Sheets that contain selenium: ionisation energy, electron affinity and band gap

The ionisation energy, electron affinity and band gap in the following table were computed in SIESTA 5.4.2 with vdW-DF-cx, for 6 sheets that contain selenium. Before these calculations, the structures had been relaxed with r2SCAN+D3(BJ).

\begin{tabular}{lrrrr}
\hline
crystal & form & ionisation energy (eV) & electron affinity (eV) & band gap (eV) \\
\hline
GaSe & single layer & 5.717 & 3.5 & 2.2 \\
HfSn2SeS5 & single layer & 6.441 & 5.7 & 0.7 \\
ZrHf2Se2S4 & 2 layers & 5.987 & 5.2 & 0.8 \\
Hf4Se3S5 & single layer & 6.087 & 5.2 & 0.9 \\
In6Se5S & single layer & 6.066 & 4.4 & 1.7 \\
Hf2Se3S & single layer & 5.881 & 5.1 & 0.7 \\
\hline
\end{tabular}

On the whole, the electron affinity tends to be smaller where the band gap is larger. This does not hold for ZrHf2Se2S4 and Hf2Se3S. Although ZrHf2Se2S4 has a larger band gap, 0.8 eV against 0.7 eV, its electron affinity of 5.2 eV is larger than the 5.1 eV of Hf2Se3S.